## Calculated band gaps of crystals that contain sulfur

Runs with PBE in CP2K 2026.2 give the band gaps of 8 crystals that contain sulfur shown below. All structures were relaxed with r2SCAN before these calculations. Unlike the other values, the mean atomic mass follows directly from the formula.

| crystal | structure | mean atomic mass (u) | band gap (eV) |
|---|---|---|---|
| La3AgSnS7 | P6_3 | 72.3 | 2.05 |
| ZrSiS4 | R-3m | 41.3 | 0.00 |
| Hf5SN5O | Cm | 84.2 | 0.00 |
| GeAs2Te2S2 | I-4m2 | 77.4 | 0.00 |
| PbSO3 | P2_1/m | 57.5 | 3.31 |
| CdS | rock salt | 72.2 | 0.26 |
| PtSnSeS3 | Ima2 | 81.5 | 0.52 |
| KHf2BiS6 | P4/mmm | 79.7 | 0.26 |

The crystals La3AgSnS7 and CdS have nearly the same mean atomic mass, 72.3 u and 72.2 u, but clearly different band gaps, 2.05 eV and 0.26 eV. Knowing the mean atomic mass of a crystal here says little about its band gap. Band gaps from PBE usually come out smaller than measured ones.